For 10 crystals that contain calcium, the Young's modulus, effective electron mass, longitudinal speed of sound and Poisson's ratio were calculated with PBEsol, using CP2K. The results are collected in the following table.

| crystal | Young's modulus (GPa) | electron mass (mₑ) | longitudinal speed of sound (km/s) | Poisson's ratio |
|---|---|---|---|---|
| BaSr2CaSb2O (I4mm) | 57.86 | 0.16 | 3.809 | 0.24 |
| CaPbCl4 (R-3m) | 34.60 | 0.70 | 3.822 | 0.36 |
| Sr2CaAsBr3 (P4/mmm) | 51.62 | 0.36 | 3.974 | 0.24 |
| SrCa2AsBr3 (P4/mmm) | 55.07 | 0.36 | 4.177 | 0.24 |
| Ca4Te3Se (Pm-3m) | 71.49 | 0.30 | 4.393 | 0.23 |
| CaHgC2O6 (R-3) | 58.56 | 0.87 | 4.800 | 0.38 |
| CaCdSn2O6 (R3) | 134.30 | 0.23 | 5.707 | 0.32 |
| Ca4S3O (Pm-3m) | 113.62 | 0.39 | 6.896 | 0.21 |
| CaTaNO2 (P4/mmm) | 316.97 | 0.36 | 7.349 | 0.25 |
| Ca4SO3 (Pm-3m) | 150.88 | 0.46 | 7.461 | 0.20 |

The values of the Young's modulus spanned the range between CaPbCl4, with 34.60 GPa, and CaTaNO2, with 316.97 GPa. In most cases, a crystal with a higher Young's modulus than another also had a higher longitudinal speed of sound. One exception was BaSr2CaSb2O: its Young's modulus was higher than that of Sr2CaAsBr3 (57.86 GPa against 51.62 GPa), yet its longitudinal speed of sound, 3.809 km/s, was lower than the 3.974 km/s of Sr2CaAsBr3. Splitting the table into the 6 crystals that contain oxygen and the rest gave mean values of the Young's modulus of 138.70 GPa and 53.20 GPa, respectively.